**Volume per atom, density and formation energy for a set of crystals of two elements**

Using MACE 0.3.16 with MACE-MPA-0, we calculated the volume per atom, density and formation energy of 8 crystals of two elements. The results are tabulated here. Mean atomic masses follow directly from the chemical formulae and were not computed.

```
crystal    structure  volume per atom (Å³)  density (g/cm³)  mean atomic mass (u)  formation energy (eV/atom)
Hf4N3         I4/mmm                13.256           13.528                 108.0                       -1.61
GdGa            Cmcm                25.072            7.516                 113.5                       -0.65
Be3P2           Ia-3                13.172            2.244                  17.8                       -0.25
Mg5Pb            R32                23.979            3.794                  54.8                       -0.01
TaZn2           Cmmm                15.521           11.116                 103.9                       -0.01
SiGe5           Imm2                22.763            4.757                  65.2                        0.01
ReW             Cmmm                15.394           19.958                 185.0                        0.13
NiSb     zinc blende                23.566            6.358                  90.2                        0.18
```

In general, mean atomic mass and density rise together in this set. This does not hold for GdGa and Hf4N3: GdGa has the higher mean atomic mass (113.5 u against 108.0 u), but its density is lower (7.516 g/cm³ against 13.528 g/cm³). GdGa is less dense than Hf4N3 despite its heavier atoms because each atom takes up more room, 25.072 Å³ against 13.256 Å³. Density is mean atomic mass divided by volume per atom, so the larger volume accounts for the difference. Across the set, density spans 2.244 g/cm³ (Be3P2) to 19.958 g/cm³ (ReW).